### Calculated work function, density of states near the Fermi level and surface energy of films with (110) faces

For 7 films with (110) faces, the table reports the work function, density of states near the Fermi level and surface energy. All entries come from PBEsol calculations that we run in VASP.

```
crystal       crystal structure    film  work function (eV)  DOS within 0.2 eV of the Fermi level (states/eV per atom)  surface energy (J/m²)
YHg(110)              CsCl type  13.0 Å                 3.7                                                       1.05                   1.02
AlGaCo2(110)             P4/mmm   6.0 Å                 4.9                                                       0.87                   2.10
Al2CoIr(110)            Heusler   6.2 Å                 5.0                                                       0.73                   2.29
MnBe2Co(110)            Heusler   5.6 Å                 5.0                                                       0.68                   2.94
In4Ni(110)                 Ccce  10.9 Å                 4.0                                                       0.54                   0.77
LiGaPd2(110)            Heusler  10.5 Å                 4.3                                                       0.35                   1.24
AgAu5(110)                 C2/m   5.4 Å                 5.1                                                       0.26                   1.26
```

The table spans surface energy values between 0.77 J/m², for In4Ni(110), and 2.94 J/m², for MnBe2Co(110). A larger work function mostly goes with a higher surface energy in this set.

Compared with Al2CoIr(110), AgAu5(110) has a larger work function (5.1 eV against 5.0 eV), yet a lower surface energy (1.26 J/m² against 2.29 J/m²), contrary to the trend. For the 3 entries that contain cobalt, the average surface energy comes to 2.44 J/m², while the remaining entries average 1.07 J/m².